Below are density of states near the Fermi level and work function for 7 films with (11-20) faces. All values come from optB88-vdW calculations run in SIESTA. The calculations start from structures that had already been relaxed with PBE.

```
crystal           crystal structure    film  DOS within 0.2 eV of the Fermi level (states/eV per atom)  work function (eV)
GaIr2Pb(11-20)                P-6m2   5.9 Å                                                        1.1                4.88
Bi(11-20)                      R-3m  13.7 Å                                                        0.3                4.08
YGa2(11-20)                  P6/mmm  12.7 Å                                                        0.6                4.21
Ni3Ir(11-20)                   R-3m   7.8 Å                                                        1.8                4.52
Hf(11-20)                       hcp   4.8 Å                                                        1.2                2.91
Sb(11-20)                      R-3m   4.4 Å                                                        0.3                4.37
BaCaGa4P4(11-20)              P-3m1   5.9 Å                                                        0.4                3.84
```

Across these crystals, the density of states near the Fermi level varies without a clear dependence on the work function. GaIr2Pb(11-20) has the largest work function in the table (4.88 eV), and Hf(11-20) has the smallest work function (2.91 eV).